# Calculated density of states near the Fermi level, density and volume per atom for crystals that contain hafnium

This entry gives density of states near the Fermi level, density and volume per atom for 10 crystals that contain hafnium. The values come from PBE calculations in the unnamed code. Mean atomic mass does not depend on the calculations. The formula fixes it.

```
crystal    structure  mean atomic mass (u)  DOS within 0.2 eV of the Fermi level (states/eV per atom)  density (g/cm³)  volume per atom (Å³)
HfTi3Si4        Pmmm                  54.3                                                       0.55            5.853                 15.41
HfTiSi2       Pmn2_1                  70.6                                                       0.28            7.303                 16.06
Zr4HfC2N3         Cm                  60.9                                                       0.25            8.141                 12.43
Zr3HfCN3        Amm2                  63.3                                                       0.27            8.562                 12.27
ZrHfC2          R-3m                  73.4                                                       0.15            9.516                 12.81
HfTiN           Cmmm                  80.1                                                       0.46            9.519                 13.98
ZrHfN2          Pmmn                  74.4                                                       0.24           10.337                 11.96
Hf3B2       P6_3/mmc                 111.4                                                       0.65           10.862                 17.03
HfB2          P6/mmm                  66.7                                                       0.10           11.123                  9.96
Hf2Cd         I4/mmm                 156.5                                                       0.70           11.811                 22.00
```

The volume per atom of Hf2Cd is 22.00 Å³, the largest here. The volume per atom of HfB2 is 9.96 Å³, the smallest here. The density of states near the Fermi level follows the volume per atom in most cases. A larger volume per atom tends to mean a higher density of states near the Fermi level.

Compare ZrHfC2 with Zr3HfCN3. ZrHfC2 has the larger volume per atom (12.81 Å³ against 12.27 Å³), but its density of states near the Fermi level is lower (0.15 states/eV per atom against 0.27 states/eV per atom). The 4 crystals that contain zirconium have a mean volume per atom of 12.37 Å³. The others have a mean volume per atom of 15.74 Å³.